The table lists the mean nearest-neighbour distance, formation energy and density of 12 crystals of space group R3, calculated with optB88-vdW in SIESTA 5.4.2.

```
crystal      mean nearest-neighbour distance (Å)  formation energy (eV/atom)  density (g/cm³)
Zr6PC2N                                    2.324                     -1.0554              6.2
LuAlGa2Se6                                 2.567                     -0.8963              5.6
BaSrLaRuO6                                 2.153                     -2.7661              6.0
Zn6Se5S                                    2.445                     -0.7381              4.8
Sc3GaO6                                    2.022                     -3.5373              4.4
Cd2AsPSe6                                  2.425                     -0.2480              5.2
Cd6Se5S                                    2.634                     -0.6383              5.3
Pd4Bi4TeSe3                                2.745                     -0.3128              9.1
GaIn3O6                                    2.080                     -1.9020              6.8
Pd4Bi4Te3Se                                2.790                     -0.2782              9.2
ScIn3O6                                    2.129                     -2.2902              6.2
LaScIn2O6                                  2.150                     -2.7878              6.1
```

As a tendency, the formation energy is higher where the mean nearest-neighbour distance is larger. An exception: Cd6Se5S has a larger mean nearest-neighbour distance than Cd2AsPSe6 (2.634 Å against 2.425 Å), and still its formation energy of -0.6383 eV/atom is lower than that of Cd2AsPSe6, -0.2480 eV/atom. Cd2AsPSe6 has the highest formation energy in the table, -0.2480 eV/atom. Sc3GaO6 has the lowest formation energy, -3.5373 eV/atom. Averaged over the 5 crystals that contain oxygen, the formation energy is -2.6567 eV/atom, against -0.5953 eV/atom for the others.